### Mean nearest-neighbour distance, density of states near the Fermi level and density of crystals of two elements

The table holds mean nearest-neighbour distance, density of states near the Fermi level and density for 7 crystals of two elements. The values come from PBEsol+SOC calculations run in VASP. The mean atomic mass is not a calculated result. It follows from the formula.

```
crystal  structure  mean nearest-neighbour distance (Å)  mean atomic mass (u)  DOS within 0.2 eV of the Fermi level (states/eV per atom)  density (g/cm³)
ZnBi2       P6/mmm                                 3.19                161.11                                                        0.6             9.51
HfSe       WC type                                 2.69                128.73                                                        0.1            11.40
TeSe        P4/mmm                                 2.97                103.29                                                        0.5             6.48
ZrSe       WC type                                 2.72                 85.10                                                        0.1             7.26
Ni3Sb     P6_3/mmc                                 2.56                 74.46                                                        0.8             9.93
TiSe       WC type                                 2.57                 63.42                                                        0.2             6.37
NbN        WC type                                 2.23                 53.46                                                        0.1             8.19
```

Mean nearest-neighbour distance does not follow density of states near the Fermi level in any clear way across these crystals.